Calculations with PBE in VASP 6.6.1 gave the density of states near the Fermi level and change in volume per atom of 17 platinum-doped crystals, which are listed in the table.

| crystal | crystal structure | defect | DOS within 0.4 eV of the Fermi level (states/eV per atom) | change in volume (%) |
|---|---|---|---|---|
| LaRu2 | cubic Laves | Pt-doped, cell of 24 atoms | 1.34 | 0.3 |
| Ti3Ir | Pm-3n | Pt-doped, cell of 32 atoms | 1.31 | 0.2 |
| FePd | R-3m | Pt-doped, cell of 32 atoms | 0.97 | 0.8 |
| AlFeNiRu | F-43m | Pt-doped, cell of 32 atoms | 0.80 | 0.5 |
| PdPb2 | I4/mcm | Pt-doped, cell of 24 atoms | 0.48 | 0.1 |
| PdSbTe | P2_13 | Pt-doped, cell of 24 atoms | 0.45 | 0.0 |
| AlNi | CsCl type | Pt-doped, cell of 32 atoms | 0.43 | 1.5 |
| LiPd2Sn | Heusler | Pt-doped, cell of 32 atoms | 0.41 | 0.0 |
| In4CuAg | I422 | Pt-doped, cell of 24 atoms | 0.40 | -1.4 |
| Li3Au | Fm-3m | Pt-doped, cell of 32 atoms | 0.32 | -1.4 |
| Al5CuWMo | P4/mmm | Pt-doped, cell of 32 atoms | 0.29 | 1.0 |
| NiRuSi4 | Cmmm | Pt-doped, +3% biaxial strain in the (110) plane, cell of 24 atoms | 0.28 | 0.7 |
| NiPdSi | P-62m | Pt-doped, cell of 27 atoms | 0.25 | 1.9 |
| Co2NiSi6 | I4/mmm | Pt-doped, cell of 36 atoms | 0.25 | 1.9 |
| Al3Pd2 | P-3m1 | Pt-doped, cell of 30 atoms | 0.24 | 0.0 |
| CoNi3Si8 | Pm-3m | Pt-doped, cell of 24 atoms | 0.23 | 3.1 |
| ScAuGe | P6_3mc | Pt-doped, cell of 36 atoms | 0.20 | -0.5 |

For the 4 entries that contain silicon, the mean change in volume per atom came to 1.9 %. For the others it came to 0.1 %. Across the entries, the density of states near the Fermi level and the change in volume per atom varied without a clear pattern between them.